Data on films with (10-10) faces: band gap, electron affinity and ionisation energy

For 8 films with (10-10) faces, the band gap, electron affinity and ionisation energy given here were obtained from revTPSS calculations carried out with VASP. The calculations start from structures that had already been relaxed with PBEsol.

```
crystal                crystal structure                    film  band gap (eV)  electron affinity (eV)  ionisation energy (eV)
HgS(10-10)                        P6_3mc                   7.2 Å            0.5                   4.564                   5.105
Si(10-10)                       P6_3/mmc        13.3 Å, H-capped            0.7                   3.918                   4.577
Cd3Te2S(10-10)                         –  12 Å, S at the surface            1.3                   4.227                   5.518
CdS(10-10)                      wurtzite                  14.3 Å            1.6                   4.364                   5.916
ZnBe3Cd2Te3Se3(10-10)               P31m                   6.1 Å            2.2                   3.502                   5.675
GeC(10-10)                      wurtzite        14.0 Å, H-capped            2.4                   1.950                   4.381
AlN(10-10)                      wurtzite                  13.5 Å            2.9                   2.790                   5.659
BeO(10-10)                      wurtzite                   9.3 Å            5.9                   1.177                   7.070
```

The band gap and the electron affinity tend to move in opposite directions: where the band gap is larger, the electron affinity is mostly smaller. CdS(10-10) and Si(10-10) go against this: CdS(10-10) has the larger band gap of the two (1.6 eV against 0.7 eV), yet its electron affinity is larger (4.364 eV against 3.918 eV). The 3 crystals that contain sulfur have a mean band gap of 1.1 eV, while the remaining ones average 2.8 eV. Of all the crystals in the table, BeO(10-10) shows the largest band gap (5.9 eV) and HgS(10-10) the smallest (0.5 eV).